## Table of effective hole mass, minimum direct gap and volume per atom for crystals of three elements

For 8 crystals of three elements, the table gives the effective hole mass, minimum direct gap and volume per atom as we calculate them with vdW-DF-cx, using SIESTA.

| crystal | structure | hole mass (mₑ) | minimum direct gap (eV) | volume per atom (Å³) |
|---|---|---|---|---|
| GaInS2 | P6_3mc | 0.278 | 0.955 | 23.903 |
| Hg2Pb3S5 | C2/m | 0.414 | 0.758 | 24.047 |
| GaCuS2 | R-3m | 0.618 | 1.379 | 19.611 |
| BiSbO4 | Cmmm | 0.701 | 1.491 | 14.943 |
| PHF2 | P2_12_12_1 | 1.046 | 2.848 | 11.849 |
| Sb4SeS5 | P2_1/m | 1.071 | 0.945 | 24.043 |
| LuBO3 | R-3c | 1.248 | 5.401 | 11.277 |
| CrMoO6 | Amm2 | 1.493 | 1.989 | 13.730 |

We rank the crystals by minimum direct gap and by volume per atom and get two orders that are exact reverses of each other.